Here we list electron affinity, ionisation energy and band gap for 16 films that contain aluminium. The calculations used LDA and were run in VASP 6.6.1. The structures used here come from an earlier relaxation with PBEsol.

```
crystal           crystal structure                     film  electron affinity (eV)  ionisation energy (eV)  band gap (eV)
AlPO4(001)                     P2_1                    4.5 Å                     3.0                     8.6           5.55
AlN(10-10)                 wurtzite                   10.8 Å                     3.3                     6.0           2.68
AlGaPN(11-20)                  P3m1                    3.5 Å                     3.4                     5.8           2.45
Al5As4P(100)                   Imm2                    4.0 Å                     4.0                     5.9           1.93
AlAgSeS(010)                     Cc                    8.2 Å                     4.2                     6.0           1.74
ScAlN2(11-20)                  P3m1                    5.0 Å                     2.9                     4.6           1.73
AlGaInAs3(11-20)               P3m1                    4.1 Å                     3.9                     5.5           1.59
Al5Sb3As2(11-20)                  –  11 Å, As at the surface                     4.2                     5.4           1.22
Al2AsP(11-20)                   R3m                    7.9 Å                     4.6                     5.7           1.16
Al6As5P(010)                     Cm                   18.0 Å                     4.7                     5.6           0.88
Al3AsP2(11-20)                 P3m1                    9.8 Å                     4.9                     5.7           0.82
Al4GaAs5(100)                   I-4                   18.0 Å                     4.5                     5.1           0.62
AlInBAs3(100)                  Imm2                    3.8 Å                     4.1                     4.7           0.56
SrAl2InSb(11-20)               P3m1                    4.5 Å                     3.7                     4.2           0.53
Al3As2P(100)                  I-4m2                    6.0 Å                     5.3                     5.6           0.25
TaAlTeO3(001)                     –  10 Å, Te at the surface                     4.6                     4.8           0.18
```

Crystals with a larger electron affinity mostly have a smaller band gap. There are exceptions. One exception is Al2AsP(11-20). It has a larger electron affinity than SrAl2InSb(11-20) (4.6 eV against 3.7 eV), but its band gap is larger (1.16 eV against 0.53 eV).